# Calculated elastic constant C13 and elastic constant C44 of crystals of space group P4/nmm

For 8 crystals of space group P4/nmm, the table shows elastic constant C13 and elastic constant C44. These are results of PBE calculations run in VASP. The mean atomic mass comes from the formula, not from the calculations.

| crystal | mean atomic mass (u) | C13 (GPa) | C44 (GPa) |
|---|---|---|---|
| ZrSiO | 45.10 | 83 | 94.83 |
| ZrSiS | 50.46 | 77 | 84.88 |
| ZrSiSe | 66.09 | 66 | 75.07 |
| SrCoAgAs2 | 80.85 | 55 | 45.26 |
| ZrSiTe | 82.30 | 18 | 23.20 |
| NaAgTe | 86.15 | 22 | 11.71 |
| MnWAs | 104.57 | 169 | 50.10 |
| ZnHgSb | 129.24 | 11 | 6.58 |

Of the crystals listed, ZrSiO has the highest elastic constant C44 (94.83 GPa). The lowest belongs to ZnHgSb (6.58 GPa). Broadly, as the mean atomic mass rises here, the elastic constant C44 falls. MnWAs and ZrSiTe are an exception. The mean atomic mass of MnWAs, 104.57 u, exceeds that of ZrSiTe, 82.30 u, yet the elastic constant C44 of MnWAs is higher: 50.10 GPa against 23.20 GPa. Mean elastic constant C44: 69.49 GPa for the 4 crystals that contain zirconium, 28.41 GPa for the rest. ZrSiO 94.83 GPa, ZrSiS 84.88 GPa, ZrSiSe 75.07 GPa, ZrSiTe 23.20 GPa: with one element going down the group, the elastic constant C44 decreases each time.